## Summary of defect formation energy and outward shift of the neighbours for point defects in crystals that contain lead

The following table gives defect formation energy and outward shift of the neighbours for 9 point defects in crystals that contain lead. These are calculated values, obtained with SevenNet 0.13.0 at the SevenNet-l3i5 level.

```
crystal,crystal structure,defect,defect formation energy (eV),mean outward shift of neighbours (Å)
SnPb4TeSe4,R3m,"Pb vacancy (site 2 of 4), cell of 29 atoms",1.070,0.10
Ge3Pb,P-4m2,"Ge-on-Pb antisite, cell of 32 atoms",0.213,-0.25
Ti2CdPb,I4/mmm,"Ti-on-Cd antisite, cell of 32 atoms",0.062,-0.05
Sr2PbO4,Pbam,"Pb-on-Sr antisite, cell of 28 atoms",3.821,0.03
Pb3Te2Se,P-3m1,"Pb vacancy (next to 3 Se and 3 Te), cell of 23 atoms",1.361,-0.01
Ti3PbO8,Cmmm,"Ti vacancy (site 1 of 2), cell of 23 atoms",14.127,0.20
HgPt10Si2Pb,Pmmm,"Si vacancy, cell of 27 atoms",3.750,-0.05
PbO2,Pbcn,"Pb vacancy, cell of 23 atoms",8.908,0.04
PbTiO3,P4mm,"O vacancy (2-fold site), +0.5% biaxial strain in the (001) plane, cell of 29 atoms",4.918,0.15
```

The outward shift of the neighbours ranges from −0.25 Å for the Ge-on-Pb antisite in Ge3Pb to 0.20 Å for the Ti vacancy in Ti3PbO8. On the whole, crystals with a larger outward shift of the neighbours also have a higher defect formation energy. This does not hold for every pair. The Pb vacancy in SnPb4TeSe4 has the larger outward shift of the neighbours (0.10 Å against 0.03 Å for the Pb-on-Sr antisite in Sr2PbO4), yet its defect formation energy is lower: 1.070 eV against 3.821 eV. For the 4 entries that contain oxygen, the mean outward shift of the neighbours is 0.10 Å. The remaining entries have a mean of −0.05 Å. The defects carry no charge, and the energies quoted assume atoms are exchanged with the pure elements.